The table below lists the density of states near the Fermi level, substitution energy and distance to the site's neighbours of 16 point defects in crystals that contain aluminium, and every value in it was calculated with r2SCAN+rVV10 in the unnamed code.

```
crystal,crystal structure,defect,DOS within 0.4 eV of the Fermi level (states/eV per atom),substitution energy (eV),mean distance to neighbours (Å)
Li5Al4,C2/m,"Zn-doped, cell of 72 atoms",0.15,-0.074,2.89
NbAl10Mo,R-3,"Ta-doped, cell of 48 atoms",0.22,0.308,2.81
MnAl12,Im-3,"Sn-doped, cell of 26 atoms",0.28,0.811,2.86
Zr5Al2C3,R-3m,"N-doped, cell of 30 atoms",0.29,-2.105,2.30
AlPd,CsCl type,"Au-doped, cell of 32 atoms",0.31,1.113,2.68
Al3Ni2,P-3m1,"Fe-doped, cell of 45 atoms",0.32,1.669,2.51
Al8CoCuRu2,P4/mmm,"Fe-doped, cell of 48 atoms",0.34,1.115,2.48
Al7Cu,P2/m,"Pb-doped, cell of 32 atoms",0.37,1.739,2.95
Mg2AlIn,P2/m,"Sn-doped, cell of 32 atoms",0.39,-0.389,3.18
Al2Pt,antifluorite,"Fe-doped, cell of 48 atoms",0.39,3.159,2.50
AlIn,P4/mmm,"Zn-doped, cell of 32 atoms",0.41,0.011,2.99
Al3NiCuPt,R3m,"Ge-doped, cell of 24 atoms",0.41,-0.842,2.74
CaAl2Ni3,P6/mmm,"Ba-doped, cell of 36 atoms",0.42,1.274,3.23
CaAl2,cubic Laves,"Pb-doped, cell of 48 atoms",0.45,0.223,2.95
AlNi,CsCl type,"Hf-doped, cell of 32 atoms",0.52,3.058,2.68
ThAl2,cubic Laves,"Ni-doped, cell of 24 atoms",0.77,0.103,2.72
```

It is worth checking whether the distance to the site's neighbours and the density of states near the Fermi level are related, but in this table there is no clear connection between them. Ge-doped Al3NiCuPt and Ni-doped ThAl2 are close in distance to the site's neighbours, at 2.74 Å and 2.72 Å, but they differ clearly in density of states near the Fermi level, which is 0.41 states/eV per atom for Ge-doped Al3NiCuPt and 0.77 states/eV per atom for Ni-doped ThAl2. The defect energies shown are for neutral defects, with atoms exchanged with the pure elements.